**Computed band gaps of selected crystals that contain silicon**

We calculated the band gaps of 10 crystals that contain silicon with mBJ, using VASP. The table shows the results. The calculations used crystal structures that had been relaxed beforehand with HSE06. The mean atomic mass was not calculated with the method above. It follows from the chemical formula.

| crystal | structure | band gap (eV) | mean atomic mass (u) |
|---|---|---|---|
| ZnSiO3 | R3c | 5.59 | 28.3 |
| Zr2SiGeO8 | I-4m2 | 5.73 | 34.3 |
| MgMnCu4Si2S8 | Pm | 1.56 | 40.4 |
| FeSi | P2_13 | 0.37 | 42.0 |
| MnCu2SiS4 | Pmn2_1 | 1.37 | 42.3 |
| HfSiO4 | I4_1/amd | 7.07 | 45.1 |
| HfSiO4 | F-43m | 7.99 | 45.1 |
| Cu4SiGeS6 | P1 | 1.04 | 45.6 |
| Ga2SiS | I-42d | 2.08 | 49.9 |
| ZnSiAs2 | I-42d | 1.81 | 60.8 |

The band gap of HfSiO4 (F-43m), 7.99 eV, is the largest value in the table, and that of FeSi, 0.37 eV, is the smallest. No clear connection between the band gap and the mean atomic mass can be seen in this table. The 4 crystals that contain oxygen have a mean band gap of 6.60 eV, while the others have one of 1.37 eV. Whether all of these crystals can be made is not shown by the calculations, and some exist only on paper.